**Calculated mean nearest-neighbour distance and formation energy for crystals that contain boron**

This entry collects mean nearest-neighbour distance and formation energy of 17 crystals that contain boron. We calculated everything with r2SCAN, using the unnamed plane-wave code.

```
crystal          structure  mean nearest-neighbour distance (Å)  formation energy (eV/atom)
Ta8BC3                P422                                2.412                      -0.292
LaNiBP              P4/nmm                                2.239                      -0.798
NbV2B3               P-3m1                                2.176                      -0.518
AlGaW2B2              Amm2                                2.164                      -0.242
TlBAsP                 R3m                                2.160                       0.307
GaB3Sb2AsP              Pm                                2.150                       0.172
Li2InBS4               I-4                                2.137                      -1.019
AlB4As2P3              R3m                                2.040                      -0.226
B7Sb2As2P3             R3m                                2.036                      -0.031
Ba2RuBO6             Fm-3m                                2.029                      -1.778
ThReB4                Cmmm                                2.029                      -0.584
TaV2B6                R-3m                                1.936                      -0.722
ScIn2BN4              P3m1                                1.919                      -0.393
Sc3Al3GaIn4BN12         P3                                1.917                      -0.912
Al2NiB6               R-3m                                1.915                      -0.004
SiB4                  R-3m                                1.840                       0.276
Ge2B13                R-3m                                1.798                       0.337
```

The formation energy runs from -1.778 eV/atom for Ba2RuBO6 up to 0.337 eV/atom for Ge2B13. Knowing the formation energy here doesn't tell you much about the mean nearest-neighbour distance. On average, the formation energy is 0.055 eV/atom for the 4 crystals that contain arsenic and -0.511 eV/atom for the others.